### A table of volume per atom, longitudinal speed of sound and elastic constant C12 for crystals that contain oxygen

The table lists volume per atom, longitudinal speed of sound and elastic constant C12 for 15 crystals that contain oxygen. All values were obtained from MACE-MPA-0 calculations in MACE.

```
crystal	structure	volume per atom (Å³)	longitudinal speed of sound (km/s)	C12 (GPa)
MgO	wurtzite	12.11	8.22	101.5
Mg4SiSnO8	F-43m	10.81	8.06	117.6
ZrSiO4	F-43m	24.13	7.56	92.6
KSrTaNbO6	F-43m	13.37	6.83	82.0
Zn2Ga3InO8	R-3m	11.41	6.44	114.9
HfZnO3	R-3c	12.06	6.13	169.2
CaSn2PbO6	P4/mmm	13.66	6.03	87.0
Sc6Ga2O	Fm-3m	18.76	5.80	54.6
MgZnCd2Sn4O12	R3	12.58	5.49	123.8
MgCu5O6	P3m1	11.70	5.44	134.5
HgGeO3	R-3c	11.36	5.36	131.3
Ba2SnPbO6	Fm-3m	15.52	5.31	67.6
CrBiO3	R32	13.43	5.11	142.9
LiInPb2O6	P-31m	13.52	4.91	102.9
TaSn2BiO6	R-3	15.65	3.60	91.3
```

Across the set, volume per atom spans 10.81 Å³ (Mg4SiSnO8) to 24.13 Å³ (ZrSiO4). Where the volume per atom is larger, the elastic constant C12 is usually lower. For CrBiO3 and Zn2Ga3InO8, the trend is reversed: 13.43 Å³ against 11.41 Å³ in volume per atom, but 142.9 GPa against 114.9 GPa in elastic constant C12, so the elastic constant C12 of CrBiO3 is higher. An additional deviation involves HfZnO3 and Mg4SiSnO8. Despite a larger volume per atom of 12.06 Å³ against 10.81 Å³ for Mg4SiSnO8, HfZnO3 has an elastic constant C12 of 169.2 GPa, which is higher than the value of 117.6 GPa for Mg4SiSnO8. For KSrTaNbO6 and CrBiO3, the volumes per atom almost coincide at 13.37 Å³ and 13.43 Å³, while the elastic constants C12 are 82.0 GPa and 142.9 GPa.